**Computed ionisation energy and minimum direct gap of films that contain oxygen**

The table lists the ionisation energy and minimum direct gap of 12 films that contain oxygen, calculated with LDA+U in SIESTA. The geometries were taken from an earlier relaxation with PBEsol.

| crystal | crystal structure | film | ionisation energy (eV) | minimum direct gap (eV) |
|---|---|---|---|---|
| Sr2ZrTiO6(100) | I4/m | 5.6 Å | 5.3 | 3.974 |
| Sr2HfTiO6(100) | I4/m | 11.2 Å | 6.3 | 3.271 |
| YVO4(110) | I4_1/amd | 5.0 Å | 7.6 | 3.242 |
| MgTi2O5(001) | Cmcm | 10.0 Å | 6.2 | 2.983 |
| ZrTiO4(100) | Pmma | 5.8 Å | 6.6 | 2.954 |
| MgV2O6(110) | C2/m | 6.5 Å | 7.6 | 2.733 |
| TiO2(001) | Pbcn | 4.9 Å | 7.1 | 2.732 |
| TaVO5(010) | P2_1/m | 3.7 Å | 6.9 | 1.942 |
| TiGeO4(010) | Cmmm | 16.1 Å | 7.8 | 1.292 |
| Cu2O(111) | Pn-3m | 7.3 Å | 5.5 | 0.932 |
| TiSiO4(010) | Cmmm | 9.5 Å | 7.6 | 0.863 |
| Ti2O3(100) | Pnma | 3.9 Å | 4.6 | 0.538 |

The minimum direct gap and the ionisation energy did not follow each other in any evident way. The extremes of the ionisation energy were 7.8 eV for TiGeO4(010) and 4.6 eV for Ti2O3(100). The crystals Sr2HfTiO6(100) and YVO4(110) had nearly the same minimum direct gap (3.271 eV and 3.242 eV) but clearly different values of ionisation energy (6.3 eV and 7.6 eV). The 3 crystals that contain vanadium had a mean ionisation energy of 7.4 eV, compared with 6.3 eV for the others.